Ionisation energy, minimum direct gap and electron affinity for sheets that contain oxygen

This table holds calculated ionisation energy, minimum direct gap and electron affinity for 7 sheets that contain oxygen. The method was r2SCAN, and the program was VASP. Before these calculations, the geometries were relaxed with r2SCAN+D3(BJ).

<table>
<tr><th>crystal</th><th>form</th><th>ionisation energy (eV)</th><th>minimum direct gap (eV)</th><th>electron affinity (eV)</th></tr>
<tr><td>ZnCdH4O4</td><td>single layer</td><td>4.3</td><td>2.849</td><td>1.46</td></tr>
<tr><td>PbO</td><td>3 layers</td><td>4.9</td><td>2.905</td><td>2.27</td></tr>
<tr><td>SnO</td><td>single layer</td><td>5.8</td><td>3.652</td><td>2.37</td></tr>
<tr><td>PtO2</td><td>2 layers</td><td>7.3</td><td>2.376</td><td>5.46</td></tr>
<tr><td>BiBrO</td><td>2 layers</td><td>7.4</td><td>3.043</td><td>4.78</td></tr>
<tr><td>AlClO</td><td>2 layers</td><td>8.2</td><td>7.105</td><td>1.34</td></tr>
<tr><td>SnO2</td><td>single layer</td><td>8.8</td><td>3.983</td><td>5.38</td></tr>
</table>

In most cases, where the minimum direct gap is larger, the ionisation energy is higher. Compare PbO and PtO2. PbO has the larger minimum direct gap, 2.905 eV against 2.376 eV. Its ionisation energy, 4.9 eV, is still lower than the 7.3 eV of PtO2.